Calculated formation energy, density and mean nearest-neighbour distance of crystals of four elements

Here we give the formation energy, density and mean nearest-neighbour distance of 9 crystals of four elements. The values come from PBEsol calculations in VASP. Unlike the other columns, the mean atomic mass follows directly from the formula.

| crystal | structure | mean atomic mass (u) | formation energy (eV/atom) | density (g/cm³) | mean nearest-neighbour distance (Å) |
|---|---|---|---|---|---|
| Li2V3MnO8 | R3m | 24.97 | −2.2784 | 4.198 | 1.9244 |
| Ga5InAs5N | P3m1 | 71.00 | −0.1282 | 5.447 | 2.3669 |
| Ti3WSi2Ge2 | Pmm2 | 66.11 | −0.4153 | 7.297 | 2.6290 |
| CdSnPbH2 | P3m1 | 88.07 | 0.2586 | 7.843 | 2.0106 |
| Ba3LaTa3O12 | R3m | 67.67 | −3.1385 | 8.154 | 2.0894 |
| Fe6SiGe2Sn3 | P3m1 | 72.05 | −0.1146 | 7.861 | 2.4683 |
| Al3Ga2As3N2 | Cm | 47.32 | −0.4232 | 4.558 | 2.0752 |
| Al3GaIn3Sb7 | R3m | 96.25 | −0.0758 | 5.079 | 2.7113 |
| LiHf2AlO6 | P4/mmm | 48.69 | −2.4591 | 6.334 | 2.1426 |

The table shows a trend. When the formation energy is higher, the mean atomic mass is mostly higher too. Compare Al3Ga2As3N2 and Ba3LaTa3O12: formation energy −0.4232 eV/atom and −3.1385 eV/atom, mean atomic mass 47.32 u and 67.67 u. Here the crystal with the higher formation energy has the lower mean atomic mass, against the trend. CdSnPbH2 has the highest formation energy in the table, 0.2586 eV/atom. Ba3LaTa3O12 has the lowest, −3.1385 eV/atom. The formation energy averages −2.6253 eV/atom over the 3 crystals that contain oxygen. Over the other crystals it averages −0.1497 eV/atom.